Calculations with PBEsol in GPAW gave the outward shift of the neighbours and maximum shift of a host atom shown below for 13 point defects in crystals that contain nickel.

```
crystal     crystal structure                                                             defect  mean outward shift of neighbours (Å)  max. shift of a host atom (Å)
VNiSi            half-Heusler                                        V vacancy, cell of 23 atoms                                 0.067                           0.07
LuNiBi           half-Heusler                                       Bi vacancy, cell of 23 atoms                                 0.107                           0.11
MnNiF4                   Cmmm                F vacancy (next to 2 Mn and 1 Ni), cell of 23 atoms                                -0.156                           0.32
NiPtF6                    R-3                                       Pt vacancy, cell of 31 atoms                                 0.164                           0.24
YNiBi            half-Heusler                                 Bi-on-Y antisite, cell of 24 atoms                                -0.013                           0.05
Mn3NiF8                  P2/m                  Ni-on-Mn antisite (site 2 of 2), cell of 24 atoms                                -0.071                           0.09
TiCoNiSi6                P3m1  Co-on-Si antisite (next to 3 Co, 6 Si and 1 Ti), cell of 36 atoms                                -0.025                           0.07
CoNiSi4                  R-3m                                Ni-on-Co antisite, cell of 24 atoms                                 0.026                           0.03
TiNiGe                   Pnma                                Ti-on-Ge antisite, cell of 24 atoms                                 0.025                           0.11
CoNiGe4                  R-3m                                Ge-on-Co antisite, cell of 24 atoms                                 0.158                           0.17
Mg3NiF8                  P2/m                          F vacancy (site 3 of 4), cell of 23 atoms                                 0.006                           0.12
HfNi2PdGe2               P4mm  Ni-on-Ge antisite (next to 4 Hf, 4 Ni and 1 Pd), cell of 24 atoms                                -0.069                           0.16
NiSi3P4                 I-42m                  Ni-on-Si antisite (site 2 of 2), cell of 32 atoms                                -0.074                           0.08
```

The F vacancy in MnNiF4 has the largest maximum shift of a host atom in the table, 0.32 Å, and the Ni-on-Co antisite in CoNiSi4 the smallest, 0.03 Å. No clear relation between the outward shift of the neighbours and the maximum shift of a host atom is apparent in these data. Averaged over the 4 crystals that contain fluorine, the maximum shift of a host atom is 0.19 Å. Over the remaining crystals it is 0.09 Å.